The table lists the minimum direct gap and formation energy of 10 crystals of space group C2/m that contain oxygen, all calculated with PBEsol in VASP 6.6.1.

```
crystal,minimum direct gap (eV),formation energy (eV/atom)
Bi4PClO4,0.3,-0.9893
Ge3PbO8,0.3,-1.5072
Nb4Cu2O11,0.5,-2.2814
Li3In2CoO6,1.3,-1.6948
AlGaCu2O4,1.6,-1.7739
AgBiO2,1.9,-0.7976
Sr2PtSO6,2.1,-1.7707
Mg3CdO4,2.7,-2.3295
Li2TaNbO6,3.8,-2.6799
Lu2AlGaO6,3.8,-3.0827
```

The minimum direct gap and the formation energy mostly move in opposite directions in this table. The tendency fails for AgBiO2 against Nb4Cu2O11: the minimum direct gap of AgBiO2 is larger (1.9 eV versus 0.5 eV), and still its formation energy is higher (-0.7976 eV/atom versus -2.2814 eV/atom).